## Computed formation energy, lattice parameter a and density for crystals with the spinel structure

The table lists the formation energy, lattice parameter a and density of 7 crystals with the spinel structure, calculated with PET-OMat-S+D3(BJ) in UPET.

| crystal | formation energy (eV/atom) | a (Å) | density (g/cm³) |
|---|---|---|---|
| Y2ZnS4 | -1.803 | 10.8935 | 3.82 |
| Lu2CdS4 | -1.789 | 10.9937 | 5.90 |
| Y2MgS4 | -2.029 | 11.0442 | 3.26 |
| Lu2HgS4 | -1.642 | 11.0232 | 6.73 |
| Lu2ZnS4 | -1.804 | 10.7195 | 5.86 |
| Si2GeN4 | -0.895 | 7.8955 | 4.99 |
| HfGe2N4 | -0.523 | 8.5689 | 8.02 |

Density and formation energy are positively correlated in this set: crystals whose density is higher mostly have a higher formation energy. One exception concerns Lu2CdS4 and Si2GeN4. The density is higher for Lu2CdS4 (5.90 g/cm³) than for Si2GeN4 (4.99 g/cm³), whereas the formation energy is lower for Lu2CdS4 (-1.789 eV/atom) than for Si2GeN4 (-0.895 eV/atom).